Films with (111) faces compared by band gap and ionisation energy

The band gap and ionisation energy shown here were calculated for 18 films with (111) faces with GPAW at the PBEsol level.

```
crystal,crystal structure,film,band gap (eV),ionisation energy (eV)
Rb2TiCl6(111),Fm-3m,17.1 Å,2.17,6.6
Mg2Sn(111),antifluorite,15.6 Å,0.20,3.4
Mg2OsH6(111),Fm-3m,7.6 Å,3.16,5.2
Cs2SnBr6(111),Fm-3m,6.2 Å,1.78,6.3
K2Na4S3(111),–,"11 Å, K at the surface",1.54,2.4
Na2S(111),–,"11 Å, Na at the surface",2.42,4.1
CaICl(111),–,"8 Å, I at the surface",4.22,7.1
Li2S(111),antifluorite,13.1 Å,3.48,4.6
C(111),diamond,"14.4 Å, H-capped",2.68,3.5
PbF2(111),fluorite,3.4 Å,3.37,6.2
Ge4H(111),–,"13 Å, H-capped, H at the surface",0.34,4.4
Ge(111),diamond,"6.5 Å, H-capped",0.68,4.6
Cu2O(111),Pn-3m,9.7 Å,0.56,4.9
Cs2TiCl6(111),Fm-3m,11.8 Å,2.31,6.6
Si(111),diamond,"12.5 Å, H-capped",0.86,4.7
Rb2PdCl6(111),Fm-3m,22.7 Å,1.24,6.7
Cs2TeI6(111),Fm-3m,13.4 Å,1.34,5.7
Ca2OsH6(111),Fm-3m,16.5 Å,2.66,3.9
```

Ionisation energy and band gap do not appear to be linked in any clear way here. At 7.1 eV, the ionisation energy of CaICl(111) is the highest in the table. At 2.4 eV, that of K2Na4S3(111) is the lowest. Crystals that contain chlorine, 4 in number, average 6.8 eV in ionisation energy, compared with 4.6 eV for the rest.